## A comparison of surface energy, work function and density of states near the Fermi level across films with (11-20) faces

Here we consider 9 films with (11-20) faces and report their surface energy, work function and density of states near the Fermi level, which were calculated at the PBEsol level with GPAW.

| crystal | crystal structure | film | surface energy (J/m²) | work function (eV) | DOS within 0.2 eV of the Fermi level (states/eV per atom) |
|---|---|---|---|---|---|
| Lu(11-20) | hcp | 8.6 Å | 1.270 | 3.160 | 1.79 |
| RhRu(11-20) | R-3m | 6.7 Å | 3.065 | 4.467 | 1.51 |
| Re(11-20) | hcp | 6.9 Å | 3.668 | 4.707 | 0.91 |
| MnCoGe(11-20) | P6_3/mmc | 8.0 Å | 1.954 | 4.759 | 0.88 |
| CoNiSi4(11-20) | R-3m | 5.7 Å | 1.842 | 4.945 | 0.58 |
| ZrMoP2(11-20) | P-6m2 | 4.9 Å | 2.157 | 4.090 | 0.52 |
| TaNbC2(11-20) | R-3m | 7.9 Å | 3.591 | 3.988 | 0.49 |
| AlCu(11-20) | WC type | 9.7 Å | 1.297 | 4.127 | 0.29 |
| AlB2(11-20) | P6/mmm | 9.0 Å | 2.335 | 4.846 | 0.18 |

The density of states near the Fermi level ranges from 0.18 states/eV per atom for AlB2(11-20) to 1.79 states/eV per atom for Lu(11-20). There is no evident connection here between the density of states near the Fermi level and the work function.